### Calculated mean nearest-neighbour distance, density and minimum direct gap for crystals that contain arsenic

Here are mean nearest-neighbour distance, density and minimum direct gap for 17 crystals that contain arsenic. None of these are measured. They were calculated with r2SCAN+D3(BJ) in VASP. The mean atomic mass is not a calculated result. It follows from the formula.

| crystal | structure | mean nearest-neighbour distance (Å) | density (g/cm³) | mean atomic mass (u) | minimum direct gap (eV) |
|---|---|---|---|---|---|
| AlB3AsN3 | Pmm2 | 1.56 | 3.081 | 22.0 | 1.15 |
| AlB3As4 | Pmm2 | 2.00 | 3.692 | 44.9 | 0.46 |
| Al4GaAs3P2 | I-4m2 | 2.40 | 3.576 | 46.4 | 1.87 |
| InBAsN | Amm2 | 1.72 | 4.611 | 53.6 | 1.28 |
| AlGa2BAs4 | Pmm2 | 2.19 | 4.111 | 59.6 | 1.25 |
| Ga2AsP | P-4m2 | 2.38 | 4.803 | 61.3 | 1.62 |
| GaAlAs2 | R3m | 2.44 | 4.545 | 61.6 | 1.41 |
| GaAlAs2 | Pmn2_1 | 2.44 | 4.546 | 61.6 | 1.74 |
| Al3InAs4 | P-43m | 2.48 | 4.322 | 61.9 | 1.90 |
| AlGa4As4N | I-4m2 | 2.32 | 5.190 | 62.0 | 0.65 |
| Cu3As | ReO3 type | 2.25 | 4.817 | 66.4 | 0.85 |
| Ga3SbAsP | Imm2 | 2.45 | 5.160 | 72.8 | 0.72 |
| AlInAs2 | P-4m2 | 2.50 | 4.819 | 72.9 | 1.29 |
| AlSbAs2 | Pmn2_1 | 2.49 | 4.482 | 74.6 | 1.12 |
| InAs | wurtzite | 2.63 | 5.609 | 94.9 | 0.21 |
| As2Te3 | C2/m | 2.71 | 6.099 | 106.5 | 0.65 |
| Bi4As2Se3 | P-3m1 | 2.89 | 8.078 | 135.9 | 0.51 |

- Sort the crystals by mean atomic mass. The density then mostly rises along the list. So a higher mean atomic mass tends to go with a higher density.
- Al3InAs4 and InBAsN are one exception. The mean atomic mass of Al3InAs4 is higher (61.9 u against 53.6 u). But its density is lower (4.322 g/cm³ against 4.611 g/cm³).
- Why is Al3InAs4 less dense than InBAsN? Its atoms are heavier, but they take up more room: 23.80 Å³ per atom, against 19.32 Å³. Density is mean atomic mass divided by volume per atom. The larger volume more than makes up for the higher mass.
- The highest density in the table belongs to Bi4As2Se3. The lowest belongs to AlB3AsN3.
- Split the table in two. The 10 crystals that contain aluminium have a mean density of 4.236 g/cm³. The rest have a mean of 5.597 g/cm³.